**Crystals that contain titanium, volume per atom, net spin moment per atom and density**

I calculated the volume per atom, net spin moment per atom and density of 10 crystals that contain titanium with PBE, using VASP 6.6.1, and collected the results in the table below.

| crystal | structure | volume per atom (Å³) | net moment per atom (μB) | density (g/cm³) |
|---|---|---|---|---|
| TiVO4 | P-42_1m | 10.3 | 0.167 | 4.4 |
| TiFe2RuO6 | R3 | 10.5 | 0.003 | 5.7 |
| Ti2W2C3N | Fmm2 | 10.5 | 0.069 | 10.1 |
| TiRuO4 | Cmmm | 10.8 | 0.224 | 5.5 |
| Ti3NbO8 | C2/m | 11.0 | 0.038 | 4.6 |
| TiNi4W | F-43m | 12.4 | 0.305 | 10.4 |
| La2ScTiO6 | R-3 | 13.0 | 0.100 | 5.9 |
| TiCoPtMo | F-43m | 14.2 | 0.178 | 11.6 |
| Hf2TiSe6 | Immm | 22.7 | 0.073 | 7.2 |
| Cs2TiAsP | Immm | 51.0 | 0.156 | 2.7 |

Of all the crystals here, TiNi4W has the largest net spin moment per atom (0.305 μB) and TiFe2RuO6 the smallest net spin moment per atom (0.003 μB). The density and the net spin moment per atom appear unrelated in this set of crystals.